**Table of elastic constant C12 and minimum optical phonon frequency for crystals with the Heusler structure**

The table lists the elastic constant C12 and minimum optical phonon frequency of 16 crystals with the Heusler structure, calculated with PBEsol in GPAW. Unlike the other columns, the mean atomic mass requires no calculation beyond the formula.

```
crystal  C12 (GPa)  mean atomic mass (u)  min. optical phonon at Γ (cm⁻¹)
AuPd2Bi     139.20                 154.7                              101
Cd2AgAu     109.46                 132.4                               86
LuTlCu2      85.96                 126.6                              110
TaFe2W      239.57                 119.1                              157
Zn2AgAu     127.50                 108.9                              101
LiGa2Pt     110.01                  85.4                              137
AlRu2Mo     217.71                  81.3                              149
LiLuCu2      65.37                  77.3                               93
Ni2AgGe     174.09                  74.5                              159
Fe2CoRh     192.44                  68.4                              207
Li2CdSn      38.24                  61.2                               82
LiGa2Ni      89.10                  51.3                              170
MnCo2Si     195.27                  50.2                              265
Li2CdGe      42.69                  49.7                               92
TiAlNi2     156.19                  48.1                              119
Li2CdSi      47.77                  38.6                              125
```

The highest minimum optical phonon frequency belongs to MnCo2Si (265 cm⁻¹). The lowest belongs to Li2CdSn (82 cm⁻¹). As a tendency, the elastic constant C12 is higher for the crystals with a higher minimum optical phonon frequency. LiGa2Ni and TiAlNi2 run against this tendency. The minimum optical phonon frequency is 170 cm⁻¹ for LiGa2Ni and 119 cm⁻¹ for TiAlNi2, but the elastic constant C12 of LiGa2Ni, 89.10 GPa, is lower than that of TiAlNi2, 156.19 GPa. The same holds for Li2CdSi relative to Cd2AgAu: the minimum optical phonon frequency is higher for Li2CdSi (125 cm⁻¹ vs. 86 cm⁻¹), whereas the elastic constant C12 is lower (47.77 GPa vs. 109.46 GPa). The series Li2CdSi 125 cm⁻¹, Li2CdGe 92 cm⁻¹, Li2CdSn 82 cm⁻¹ differs in one element only, taken down its group, and the minimum optical phonon frequency decreases throughout. A mean minimum optical phonon frequency of 96 cm⁻¹ is found for the 4 crystals that contain cadmium, against 147 cm⁻¹ for the remaining ones.